The ionisation energy and band gap of films that contain phosphorus

The following table gives calculated values for 6 films that contain phosphorus: the ionisation energy and band gap, obtained with PBE in SIESTA. The structures used here come from an earlier relaxation with LDA.

| crystal | crystal structure | film | ionisation energy (eV) | band gap (eV) |
|---|---|---|---|---|
| AlGa4As3P2(11-20) | R3m | 5.9 Å | 5.1 | 0.271 |
| InP(10-10) | wurtzite | 7.1 Å | 5.1 | 1.420 |
| AlIn4As2P3(11-20) | R3m | 8.2 Å | 5.1 | 1.287 |
| Ga2AsP(11-20) | R3m | 5.8 Å | 5.1 | 0.238 |
| In5SbAs2P2(100) | I-4m2 | 4.3 Å | 4.6 | 1.260 |
| BaCuP(11-20) | P6_3/mmc | 6.1 Å | 2.8 | 0.450 |

The ionisation energy does not rise or fall with the band gap in any consistent manner here. Among the crystals, 3 contain indium. Their mean band gap is 1.322 eV, while the other crystals have a mean of 0.320 eV. With 1.420 eV, the band gap of InP(10-10) is the largest in the table. The band gap of Ga2AsP(11-20), 0.238 eV, is the smallest.